Calculated values of band gaps are tabulated for 8 crystals of space group P3m1 that contain sulfur. The method is MS2 and the program VASP. Structural relaxation had been carried out beforehand with r2SCAN. The mean atomic mass column is obtained from the formula, not from the calculations.

```
crystal    band gap (eV)  mean atomic mass (u)
Mg2SeS               3.4                 39.91
MgCdSeS              1.8                 61.94
Zn2SeS               1.8                 60.45
AgGaS2               1.2                 60.43
Zn4Te2SeS            0.6                 78.47
Cd4Te2SeS            0.3                101.98
Hg4Te2SeS            0.0                146.07
Hg2SeS               0.0                128.05
```

There is a general tendency for the band gap to decrease as the mean atomic mass increases. MgCdSeS and AgGaS2 go against this: MgCdSeS has the higher mean atomic mass (61.94 u against 60.43 u), yet its band gap is larger (1.8 eV against 1.2 eV). The mean band gap is 0.3 eV over the 3 crystals that contain tellurium and 1.6 eV over the remainder. Bear in mind that some of these crystals exist only on paper, and calculations like these cannot tell whether all of them can be made.